The following table covers 7 crystals of space group P3m1. The minimum direct gaps given there were calculated in SIESTA 5.4.2 with vdW-DF. The calculations used crystal structures that had previously been relaxed with PBEsol. The mean atomic mass in the table is not a result of the calculations. It follows directly from the formula.

```
crystal     minimum direct gap (eV)  mean atomic mass (u)
InAlN2                         0.16                    42
MgZnTe2                        1.62                    86
GaInN2                         0.20                    53
BaAlSiH                        1.29                    48
ScInN2                         0.72                    47
MgZn3O4                        1.67                    36
Zn5CdTe5Se                     0.69                    96
```

The minimum direct gap ranges from 0.16 eV for InAlN2 to 1.67 eV for MgZn3O4. There is no evident connection between the mean atomic mass and the minimum direct gap among these crystals. Averaged over the 3 crystals that contain indium, the minimum direct gap is 0.36 eV. For the remaining crystals it is 1.32 eV.